Band gaps across crystals that contain oxygen, calculated values

The table below lists the band gaps of 13 crystals that contain oxygen, which I calculated with G0W0@PBE in VASP. Structural relaxation was done separately, with r2SCAN, before the calculations reported here. Unlike the calculated columns, the mean atomic mass needs nothing beyond the formula.

\begin{tabular}{lrr}
\hline
crystal & mean atomic mass (u) & band gap (eV) \\
\hline
YAl3O6 (R3) & 27 & 7.3 \\
TiO2 (rutile) & 27 & 3.1 \\
ZrHf3O8 (P1) & 63 & 5.7 \\
BaO (rock salt) & 77 & 3.3 \\
TiGeO3 (Amm2) & 34 & 3.5 \\
YTaO4 (P2/c) & 56 & 5.8 \\
Ti2SiGeO8 (Imm2) & 27 & 3.1 \\
BeO (P4\_2/mnm) & 13 & 10.0 \\
HfO2 (fluorite) & 70 & 5.2 \\
BaHf2SnO6 (Pmm2) & 71 & 4.7 \\
BaO2 (I4/mmm) & 56 & 3.9 \\
LaTaO4 (P2/c) & 64 & 5.7 \\
Sr2TiO4 (I4/mmm) & 41 & 3.8 \\
\hline
\end{tabular}

I split the table into the 4 crystals that contain titanium and the remainder. The mean band gap is 3.4 eV in the first group and 5.7 eV in the second. Comparing band gap with mean atomic mass across these crystals gives no recognisable trend.